This table gives the density and volume per atom of 12 crystals that contain boron. The values come from PBEsol calculations run in VASP 6.6.1. No calculation was needed for the mean atomic mass. The formula determines it.

```
crystal      structure  mean atomic mass (u)  density (g/cm³)  volume per atom (Å³)
KBC7              Amm2                 14.89              1.9                 13.04
CdB2H8          P4_2nm                 12.92              2.3                  9.14
MgSi2B2           Pnnm                 20.42              2.5                 13.57
CsBC7             Amm2                 25.31              2.9                 14.60
MgBC             P-6m2                 15.71              3.0                  8.66
ScB2P3            Cmcm                 26.58              3.2                 13.76
Al2BN3            Immm                 17.80              4.0                  7.38
AlInB4As2P4      P-4m2                 38.23              4.1                 15.56
FeNiB8            C2/m                 20.10              4.5                  7.45
LiCdB2           P-3m1                 35.24              4.8                 12.10
InB5As6             Pm                 51.53              5.5                 15.67
InB4Sb5             Cm                 76.69              6.2                 20.45
```

Crystals with a higher mean atomic mass mostly have a larger volume per atom as well. This is a tendency, and exceptions occur. Against the trend, the volume per atom of Al2BN3 is smaller than that of CdB2H8, at 7.38 Å³ against 9.14 Å³. This holds although the mean atomic mass of Al2BN3 is higher, at 17.80 u against 12.92 u. The comparison of FeNiB8 with KBC7 gives another counterexample. For mean atomic mass, the values are 20.10 u for FeNiB8 and 14.89 u for KBC7, so the mean atomic mass of FeNiB8 is higher. For volume per atom, the values are 7.45 Å³ for FeNiB8 and 13.04 Å³ for KBC7, so the volume per atom of FeNiB8 is smaller. The mean atomic mass is almost equal for MgSi2B2 (20.42 u) and FeNiB8 (20.10 u). The volume per atom is 13.57 Å³ for MgSi2B2 and 7.45 Å³ for FeNiB8.